### Density, static permittivity, band gap and electronic permittivity calculated for crystals of four elements

For 8 crystals of four elements, the density, static permittivity, band gap and electronic permittivity were obtained from r2SCAN calculations carried out in the unnamed plane-wave code, and the results are compiled below.

```
crystal,density (g/cm³),static relative permittivity,band gap (eV),electronic relative permittivity
YSc4InN6 (Cm),5.32,51.5,1.048,8.773
MgZn4S3O2 (Imm2),4.22,9.4,1.342,4.924
Al3CuAs2Se2 (P-4m2),4.22,9.6,1.392,7.585
Zn2Si2As3P (C2),4.42,12.3,1.427,10.587
GeSnSeS3 (P1),3.68,8.6,2.335,5.486
Mg2SiSnN4 (Pc),4.28,9.1,2.744,4.734
MgZn2C3N6 (C2/m),3.56,13.5,2.894,4.030
Sc2TiSnO7 (Cm),4.04,11.6,4.694,3.884
```

In most cases, the electronic permittivity is higher where the density is higher. An exception is provided by Mg2SiSnN4 and GeSnSeS3: Mg2SiSnN4 has the higher density (4.28 g/cm³ against 3.68 g/cm³), yet its electronic permittivity is lower (4.734 against 5.486).